With PW91 in SIESTA 5.4.2, we calculate the minimum direct gap and ionisation energy of 10 films that contain oxygen and list them below. All structures here are relaxed beforehand with PBEsol.

| crystal | crystal structure | film | minimum direct gap (eV) | ionisation energy (eV) |
|---|---|---|---|---|
| SiO2(0001) | P3_221 | 9.1 Å | 3.9 | 8.447 |
| TiO2(001) | C2/m | 12.5 Å | 2.9 | 6.771 |
| HfSO(001) | P2_13 | 8.5 Å | 2.5 | 5.085 |
| Si2N2O(010) | Cmc2_1 | 5.5 Å | 2.8 | 6.400 |
| NaClO4(001) | Cmcm | 7.1 Å | 6.2 | 7.391 |
| MgZnO2(100) | Pmn2_1 | 8.2 Å | 2.4 | 5.683 |
| SiGeO4(001) | P2_1 | 14.1 Å | 2.7 | 8.000 |
| LiAlO2(001) | P4_12_12 | 4.7 Å | 3.6 | 6.168 |
| RhAgO2(10-10) | P6_3/mmc | 7.9 Å | 0.4 | 4.691 |
| YAlO3(100) | Pnma | 5.3 Å | 3.4 | 5.727 |

The ionisation energy and the minimum direct gap mostly go up together in this table. SiGeO4(001) and LiAlO2(001) break the tendency. The ionisation energy is higher for SiGeO4(001) (8.000 eV, against 6.168 eV), while the minimum direct gap is smaller for SiGeO4(001) (2.7 eV, against 3.6 eV). Of all entries, NaClO4(001) shows the largest minimum direct gap (6.2 eV), while RhAgO2(10-10) shows the smallest minimum direct gap (0.4 eV).